The table below lists the distance to the site's neighbours and change in volume per atom of 7 point defects in crystals that contain zinc, all of which were calculated with PET-OMAD-S in UPET 0.3.1.

| crystal | crystal structure | defect | mean distance to neighbours (Å) | change in volume (%) |
|---|---|---|---|---|
| Cu2ZnSnS4 | I-4 | 25% I | 2.86 | 13.6 |
| Zn2SeS | P-4m2 | Br-doped, cell of 32 atoms | 2.65 | 2.2 |
| Li4Zn4As3P | P-43m | In-doped, cell of 24 atoms | 2.63 | 3.2 |
| CdZnS2 | P-4m2 | Au-doped, cell of 32 atoms | 2.45 | −0.9 |
| Zn2Be3Cd2Te7 | R3m | 14.3% As | 2.43 | −3.7 |
| ZnCdTe2 | R3m | B-doped, cell of 28 atoms | 2.34 | −2.3 |
| ZnCdO2 | Pmn2_1 | 12.5% In | 2.10 | −0.3 |

The largest distance to the site's neighbours in the table belongs to Cu2ZnSnS4 with 25% I (2.86 Å), and the smallest to ZnCdO2 with 12.5% In (2.10 Å). Looking across the table, the change in volume per atom and the distance to the site's neighbours mostly move together, so that a larger change in volume per atom usually comes with a larger distance to the site's neighbours. This tendency does not hold everywhere. ZnCdO2 with 12.5% In has a larger change in volume per atom than Zn2Be3Cd2Te7 with 14.3% As (−0.3 % against −3.7 %), yet its distance to the site's neighbours of 2.10 Å is smaller than the 2.43 Å of Zn2Be3Cd2Te7 with 14.3% As. If we group together the 4 crystals that contain cadmium, their mean distance to the site's neighbours comes to 2.33 Å, while the other crystals average 2.71 Å.